### A table of change in volume per atom and distance to the site's neighbours for iodine-doped crystals

We calculated the change in volume per atom and distance to the site's neighbours of 12 iodine-doped crystals with PET-OMAD-S, using UPET. The results are shown in the table below.

```
crystal  crystal structure                                                            defect  change in volume (%)  mean distance to neighbours (Å)
Sc2SeO2             I4/mmm                                         I-doped, cell of 25 atoms                   2.7                           3.3601
Pb2TeSe               R-3m                                         I-doped, cell of 28 atoms                   1.9                           3.3441
TlAgTe                Pnma                                         I-doped, cell of 24 atoms                   1.0                           3.0840
Hg4Te3S              I-42m                                         I-doped, cell of 32 atoms                   3.0                           3.0791
Ag2Te               P2_1/c                                         I-doped, cell of 24 atoms                   1.2                           3.0665
Ge2TeS                  Cm  I-doped, −2% biaxial strain in the (100) plane, cell of 36 atoms                   1.9                           2.9471
KCu4S3              P4/mmm                                         I-doped, cell of 32 atoms                   4.7                           2.9044
PdTe             NiAs type                                         I-doped, cell of 32 atoms                   0.5                           2.8620
RhTe2                 Pa-3                                         I-doped, cell of 24 atoms                   0.6                           2.8518
Cu3Se2                Cmm2                                         I-doped, cell of 30 atoms                   2.5                           2.8404
PdSe2                 Pa-3                                         I-doped, cell of 24 atoms                   1.8                           2.7847
ZnS            zinc blende                                         I-doped, cell of 32 atoms                   3.1                           2.7139
```

If we compare the distance to the site's neighbours with the change in volume per atom, no clear pattern appears. Knowing one of them here does not tell us much about the other.